# Point defects in crystals that contain selenium and their calculated gap between filled and empty levels and maximum atomic spin moment

The table lists the gap between filled and empty levels and maximum atomic spin moment of 9 point defects in crystals that contain selenium, calculated with r2SCAN in the unnamed plane-wave code. The crystal structures had been relaxed beforehand with r2SCAN+rVV10.

```json
[
  {"crystal": "W3MoTe4Se4", "crystal structure": "Pm", "defect": "Te vacancy (site 2 of 4), cell of 23 atoms", "gap between filled and empty levels (eV)": 0.00, "max. spin moment of an atom (μB)": 0.00},
  {"crystal": "Ge3SnSe3S", "crystal structure": "Pm", "defect": "Ga-doped, cell of 32 atoms", "gap between filled and empty levels (eV)": 0.38, "max. spin moment of an atom (μB)": 0.19},
  {"crystal": "WMo2Te4Se2", "crystal structure": "P3m1", "defect": "P-doped, cell of 63 atoms", "gap between filled and empty levels (eV)": 0.24, "max. spin moment of an atom (μB)": 0.23},
  {"crystal": "PdSeS", "crystal structure": "P2_1/c", "defect": "N-doped, cell of 24 atoms", "gap between filled and empty levels (eV)": 0.03, "max. spin moment of an atom (μB)": 0.34},
  {"crystal": "HfSe2", "crystal structure": "CdI2 type", "defect": "25% Ru", "gap between filled and empty levels (eV)": 0.00, "max. spin moment of an atom (μB)": 1.16},
  {"crystal": "Mo4Te4Se3S", "crystal structure": "P3m1", "defect": "Mo-on-Se antisite (site 3 of 3), cell of 48 atoms", "gap between filled and empty levels (eV)": 0.00, "max. spin moment of an atom (μB)": 1.44},
  {"crystal": "InSe", "crystal structure": "P-6m2", "defect": "Re-doped, cell of 32 atoms", "gap between filled and empty levels (eV)": 0.55, "max. spin moment of an atom (μB)": 2.53},
  {"crystal": "WMoSe4", "crystal structure": "P-6m2", "defect": "Fe-doped, cell of 24 atoms", "gap between filled and empty levels (eV)": 0.00, "max. spin moment of an atom (μB)": 2.55},
  {"crystal": "HgSe", "crystal structure": "P3_221", "defect": "Mn-doped, cell of 24 atoms", "gap between filled and empty levels (eV)": 0.78, "max. spin moment of an atom (μB)": 4.44}
]
```

Comparing gap between filled and empty levels with maximum atomic spin moment across the table reveals no clear trend.